The table below lists the longitudinal speed of sound, elastic constant C33 and Poisson's ratio of 12 crystals that contain silicon, calculated with PET-OMat-S in UPET.

| crystal | structure | longitudinal speed of sound (km/s) | C33 (GPa) | Poisson's ratio |
|---|---|---|---|---|
| Ti2Si3C5 | P3m1 | 9.4 | 341.8 | 0.2863 |
| NbSiP | P4/nmm | 7.6 | 374.3 | 0.2401 |
| ZrNiSi4 | R-3m | 6.7 | 259.4 | 0.2787 |
| VRuSi | P-62m | 6.6 | 244.7 | 0.3251 |
| Co2RuSi6 | P-3m1 | 6.5 | 227.4 | 0.3450 |
| ZrFePdSi2 | I-4m2 | 6.2 | 302.3 | 0.2957 |
| NbMoSi2 | R-3m | 5.6 | 143.2 | 0.3714 |
| Ta2NiRuSi2 | R-3m | 4.9 | 284.8 | 0.3571 |
| SiSn | P-6m2 | 4.8 | 120.4 | 0.2299 |
| Pd6Si2Ge | P-62m | 4.7 | 161.1 | 0.3960 |
| Ni5Pt3Si4 | P3m1 | 4.6 | 142.4 | 0.3538 |
| SiSe2 | I-42d | 3.1 | 30.8 | 0.2200 |

No clear trend links the Poisson's ratio to the longitudinal speed of sound in these results. The Poisson's ratio ranges from 0.2200 for SiSe2 to 0.3960 for Pd6Si2Ge.